## Antimony-doped crystals: computed change in volume per atom, distance to the site's neighbours and substitution energy

For 18 antimony-doped crystals, the change in volume per atom, distance to the site's neighbours and substitution energy were calculated with MACE-MPA-0+D3(BJ) using MACE 0.3.16, and the results are collected in the following table.

| crystal | crystal structure | defect | change in volume (%) | mean distance to neighbours (Å) | substitution energy (eV) |
|---|---|---|---|---|---|
| Pd3P2S8 | P-3m1 | Sb-doped, cell of 26 atoms | 2.373 | 2.408 | 1.14 |
| HfSn2SeS5 | P3m1 | Sb-doped, cell of 36 atoms | 0.173 | 2.896 | 1.37 |
| GaIn3Se3S | P3m1 | Sb-doped, cell of 32 atoms | 0.075 | 2.646 | 1.47 |
| Ga2In2TeSe3 | P3m1 | Sb-doped, cell of 32 atoms | 0.447 | 2.773 | 1.48 |
| WMo3Se2S6 | P3m1 | Sb-doped, cell of 36 atoms | 0.400 | 2.768 | 1.54 |
| Mo2TeSeS2 | P3m1 | Sb-doped, cell of 24 atoms | 0.386 | 2.734 | 1.60 |
| TaAs | I4_1md | Sb-doped, cell of 36 atoms | 1.127 | 2.696 | 1.61 |
| CaGeN2 | I-42d | Sb-doped, cell of 32 atoms | 2.896 | 2.035 | 1.66 |
| HfGeO4 | I4_1/a | Sb-doped, cell of 24 atoms | 2.516 | 1.936 | 1.68 |
| In2SeS | R3m | Sb-doped, cell of 32 atoms | 1.339 | 2.774 | 1.69 |
| CdCuAgSiS4 | I-4 | Sb-doped, cell of 32 atoms | 1.139 | 2.688 | 1.85 |
| MgCdCl4 | C2/m | Sb-doped, cell of 36 atoms | 2.380 | 2.689 | 1.85 |
| Zn2CdTeS2 | P3m1 | Sb-doped, cell of 36 atoms | 1.275 | 2.646 | 2.00 |
| ZnCdSeS | P3m1 | Sb-doped, cell of 32 atoms | 0.733 | 2.602 | 2.01 |
| ZrHfSeS3 | P3m1 | Sb-doped, cell of 36 atoms | 0.116 | 2.928 | 2.30 |
| WMoSe2S2 | P-6m2 | Sb-doped, cell of 24 atoms | 2.537 | 2.592 | 4.16 |
| MgZnO2 | P-4m2 | Sb-doped, cell of 32 atoms | 3.405 | 2.199 | 5.15 |
| Si3GeO8 | Cmmm | Sb-doped, cell of 24 atoms | 7.679 | 1.987 | 5.42 |

In most cases, a crystal with a larger distance to the site's neighbours has a smaller change in volume per atom. Against this trend, Sb-doped In2SeS has a larger distance to the site's neighbours than Sb-doped GaIn3Se3S (2.774 Å and 2.646 Å), but a change in volume per atom that is larger, 1.339 % as opposed to 0.075 %. Likewise, Sb-doped MgCdCl4 has a larger distance to the site's neighbours than Sb-doped ZnCdSeS (2.689 Å versus 2.602 Å), while its change in volume per atom is larger, with 2.380 % for Sb-doped MgCdCl4 against 0.733 % for Sb-doped ZnCdSeS. The change in volume per atom spans from 0.075 % for Sb-doped GaIn3Se3S up to 7.679 % for Sb-doped Si3GeO8. The defects are neutral, and their energies are for atoms exchanged with the pure elements.